Computed effective electron mass and band gap for a set of crystals that contain oxygen

For 10 crystals that contain oxygen, the effective electron mass and band gap given below were obtained from PBE calculations performed with GPAW 26.7.0. The structures entering these calculations had been optimized with PBEsol. The mean atomic mass listed in the table follows from the composition and requires no calculation.

| crystal | structure | mean atomic mass (u) | electron mass (mₑ) | band gap (eV) |
|---|---|---|---|---|
| Cd2GeSnO6 | R3 | 51 | 0.162 | 0.912 |
| V2AgHO6 | R3 | 31 | 1.725 | 1.041 |
| CaMgC2O6 | R-3 | 18 | 2.121 | 5.131 |
| Ti2AlAuO6 | Pmm2 | 42 | 3.060 | 1.387 |
| WTeO6 | P2_1 | 51 | 0.556 | 0.492 |
| BaCa2Ti3O9 | Cmmm | 34 | 0.568 | 1.871 |
| Mg3HgO4 | Cm | 42 | 0.292 | 0.699 |
| Zn4SiGeO8 | I-4 | 35 | 0.297 | 2.413 |
| MgZn4CdO6 | P3m1 | 41 | 0.165 | 0.383 |
| YScH6O6 | P-6 | 17 | 0.611 | 4.268 |

The largest band gap in the table is that of CaMgC2O6, at 5.131 eV, whereas MgZn4CdO6, at 0.383 eV, has the smallest. For most of the crystals, a higher mean atomic mass goes together with a smaller band gap. Not all crystals follow this pattern. The mean atomic mass is higher for Cd2GeSnO6 (51 u) than for MgZn4CdO6 (41 u), whereas the band gap of Cd2GeSnO6 (0.912 eV) is larger than that of MgZn4CdO6 (0.383 eV).